Calculations with r2SCAN in the unnamed plane-wave code gave the lattice parameter a, c-axis product of resistivity and mean free path and density of 9 crystals of space group I-4m2. The table shows the results.

| crystal | a (Å) | c-axis product of resistivity and mean free path (×10⁻¹⁶ Ω m²) | density (g/cm³) |
|---|---|---|---|
| HfNiRuSi2 | 3.80 | 8.964 | 9.2 |
| AlCuAu2 | 3.82 | 15.468 | 13.3 |
| TiNbAl2 | 3.87 | 11.016 | 4.9 |
| TiAl2Ir | 3.90 | 7.090 | 8.3 |
| HfPdRuSi2 | 3.92 | 9.036 | 9.6 |
| HfPtRuSi2 | 3.95 | 9.711 | 11.5 |
| NbAl2Ru | 3.97 | 7.387 | 6.8 |
| TiMoC | 4.26 | 15.503 | 6.7 |
| SrCuAgGe2 | 4.37 | 10.829 | 6.7 |

Of all crystals here, TiMoC has the largest c-axis product of resistivity and mean free path, with 15.503 ×10⁻¹⁶ Ω m². At the other end is TiAl2Ir, with 7.090 ×10⁻¹⁶ Ω m². There is no clear trend between the c-axis product of resistivity and mean free path and the density among these crystals. A mean c-axis product of resistivity and mean free path of 8.774 ×10⁻¹⁶ Ω m² holds for the 4 crystals that contain ruthenium. The other crystals have a mean c-axis product of resistivity and mean free path of 11.981 ×10⁻¹⁶ Ω m².